Listed here are 12 crystals with the hcp structure and their Grüneisen parameter, density, lattice parameter c and bulk modulus, each value calculated by UPET with PET-OMAD-S.

| crystal | Grüneisen parameter at 300 K | density (g/cm³) | c (Å) | bulk modulus (GPa) |
|---|---|---|---|---|
| Be | 1.374 | 1.91 | 3.55 | 119.45 |
| Ru | 1.966 | 12.61 | 4.24 | 325.69 |
| Tc | 2.452 | 11.62 | 4.36 | 275.97 |
| Ir | 3.113 | 22.74 | 4.42 | 361.16 |
| Ag | 1.765 | 10.76 | 4.72 | 114.75 |
| Zr | 0.981 | 6.75 | 5.11 | 87.54 |
| Lu | 0.942 | 10.74 | 5.45 | 47.54 |
| Y | 0.551 | 4.71 | 5.58 | 36.13 |
| Pb | 3.008 | 11.47 | 5.74 | 39.56 |
| Na | 1.081 | 1.05 | 6.06 | 8.04 |
| Sr | 1.036 | 2.79 | 6.85 | 11.73 |
| Ba | 0.624 | 3.91 | 7.11 | 6.62 |

Bulk modulus tends to be higher where Grüneisen parameter is larger. One exception: the Grüneisen parameter of Pb is larger than that of Be, 3.008 against 1.374, yet its bulk modulus, 39.56 GPa, is lower than 119.45 GPa. Grüneisen parameter spans from 0.551 for Y to 3.113 for Ir.